## The density of states near the Fermi level, change in volume per atom and distance to the site's neighbours of point defects in crystals that contain silicon

With PBE in VASP, the density of states near the Fermi level, change in volume per atom and distance to the site's neighbours were calculated for 14 point defects in crystals that contain silicon. The results are listed in the table.

\begin{tabular}{lrrrrr}
\hline
crystal & crystal structure & defect & DOS within 0.4 eV of the Fermi level (states/eV per atom) & change in volume (\%) & mean distance to neighbours (Å) \\
\hline
Si5Pb & P3m1 & Al-doped, cell of 24 atoms & 0.113 & -2.518 & 2.4245 \\
Si3GeC2 & Pm & P-doped, cell of 24 atoms & 0.135 & -1.218 & 2.2497 \\
Si5Ge3Sn2 & R3m & 6.67\% Mn & 0.153 & 0.096 & 2.4533 \\
Si2GeC & P3m1 & As-doped, cell of 36 atoms & 0.234 & 0.211 & 2.3461 \\
NiSi & Pmmn & 6.25\% Zn, +0.75\% biaxial strain in the (001) plane & 0.355 & 0.619 & 2.5588 \\
Nb4FeSi & P4/mcc & Ga-doped, cell of 24 atoms & 1.040 & 0.693 & 2.7033 \\
TiNiPt2Si4 & Pm & 12.5\% Al & 0.492 & 0.753 & 2.6015 \\
CoNi3Si8 & Pm-3m & Ga-doped, cell of 24 atoms & 0.211 & 0.763 & 2.3998 \\
TiSi & Pnma & Al-doped, cell of 32 atoms & 0.441 & 0.816 & 2.6285 \\
PdIrSi2 & Pmm2 & 16.7\% Ga & 0.327 & 1.052 & 2.7626 \\
Ti2PtIrSi4 & Pm & 12.5\% Sc & 0.490 & 1.104 & 2.6931 \\
YNi2Si2 & I4/mmm & Ag-doped, cell of 25 atoms & 0.565 & 2.202 & 2.4723 \\
Zr4Pt3RuSi4 & Pm & Sb-doped, cell of 24 atoms & 0.477 & 2.626 & 2.8094 \\
NiSi2 & fluorite & 12.5\% Bi & 0.366 & 12.288 & 2.6071 \\
\hline
\end{tabular}

The distance to the site's neighbours ranges from 2.2497 Å for P-doped Si3GeC2 to 2.8094 Å for Sb-doped Zr4Pt3RuSi4. The distance to the site's neighbours and the change in volume per atom tend to rise together. A larger distance to the site's neighbours is mostly found with a larger change in volume per atom. One exception is Ga-doped Nb4FeSi compared with Ag-doped YNi2Si2: Ga-doped Nb4FeSi has the larger distance to the site's neighbours of the two (2.7033 Å against 2.4723 Å), yet its change in volume per atom is smaller (0.693 % against 2.202 %). PdIrSi2 with 16.7% Ga and NiSi2 with 12.5% Bi form a further exception. Distance to the site's neighbours: 2.7626 Å for PdIrSi2 with 16.7% Ga, 2.6071 Å for NiSi2 with 12.5% Bi. So the larger distance to the site's neighbours belongs to PdIrSi2 with 16.7% Ga. Change in volume per atom: 1.052 % for PdIrSi2 with 16.7% Ga, 12.288 % for NiSi2 with 12.5% Bi. Against the tendency, the change in volume per atom of PdIrSi2 with 16.7% Ga is smaller. A mean distance to the site's neighbours of 2.3497 Å is obtained for the 3 crystals that contain germanium. The remaining crystals give 2.6055 Å.